**Calculated mean nearest-neighbour distance, formation energy, minimum direct gap and density of crystals of space group R3m**

We calculated the mean nearest-neighbour distance, formation energy, minimum direct gap and density of 12 crystals of space group R3m with PBEsol in VASP 6.6.1. The results are collected in the table below.

| crystal | mean nearest-neighbour distance (Å) | formation energy (eV/atom) | minimum direct gap (eV) | density (g/cm³) |
|---|---|---|---|---|
| ScAlIn2N4 | 2.21 | −0.71 | 1.644 | 6.648 |
| CuSbSeO | 2.25 | −0.48 | 1.037 | 6.439 |
| YAl2InN4 | 2.18 | −0.92 | 1.837 | 5.985 |
| ScAgSeS | 2.64 | −1.12 | 1.376 | 5.549 |
| BaSr2TiWO8 | 1.95 | −2.88 | 3.537 | 5.528 |
| MgGa2O4 | 1.94 | −2.23 | 2.510 | 5.232 |
| Ga3In4As2P5 | 2.47 | −0.25 | 0.432 | 4.837 |
| Be3CdSe3S | 2.24 | −0.71 | 2.522 | 4.517 |
| AlGa3As2P2 | 2.39 | −0.38 | 1.110 | 4.341 |
| Al4Sb3P | 2.55 | −0.17 | 0.249 | 3.880 |
| Sc2Al2GaN5 | 1.94 | −1.32 | 2.843 | 3.878 |
| NaAgCl2 | 2.57 | −1.07 | 1.942 | 3.088 |

In general, the mean nearest-neighbour distance is smaller where the minimum direct gap is larger, although there are exceptions. Compare NaAgCl2 and CuSbSeO. NaAgCl2 has the larger minimum direct gap, 1.942 eV against 1.037 eV. Its mean nearest-neighbour distance, however, is larger: 2.57 Å against 2.25 Å. ScAgSeS and Ga3In4As2P5 break the tendency too. The minimum direct gap of ScAgSeS is larger, at 1.376 eV compared with 0.432 eV for Ga3In4As2P5, but its mean nearest-neighbour distance is larger, at 2.64 Å compared with 2.47 Å.